The table lists the longitudinal speed of sound, Poisson's ratio, mean nearest-neighbour distance and lattice parameter b of 6 crystals of space group Fmm2. All values were calculated with Stillinger-Weber in LAMMPS.

<table>
<tr><th>crystal</th><th>longitudinal speed of sound (km/s)</th><th>Poisson's ratio</th><th>mean nearest-neighbour distance (Å)</th><th>b (Å)</th></tr>
<tr><td>Zn2Cd2SeS3</td><td>4.92</td><td>0.28</td><td>2.4259</td><td>8.077</td></tr>
<tr><td>Zn2Cd2Se3S</td><td>4.51</td><td>0.28</td><td>2.4554</td><td>8.233</td></tr>
<tr><td>Zn2Cd2TeSeS2</td><td>4.60</td><td>0.29</td><td>2.4777</td><td>8.313</td></tr>
<tr><td>Zn2Cd2TeSe3</td><td>4.22</td><td>0.29</td><td>2.5405</td><td>8.463</td></tr>
<tr><td>Zn3CdTe2Se2</td><td>4.28</td><td>0.31</td><td>2.5434</td><td>8.439</td></tr>
<tr><td>Zn2Cd2Te3Se</td><td>3.83</td><td>0.31</td><td>2.5906</td><td>8.767</td></tr>
</table>

Zn2Cd2Te3Se has the largest mean nearest-neighbour distance in the table, 2.5906 Å. Zn2Cd2SeS3 has the smallest, 2.4259 Å. The Poisson's ratio tends to follow the mean nearest-neighbour distance. When the mean nearest-neighbour distance is larger, the Poisson's ratio is mostly higher.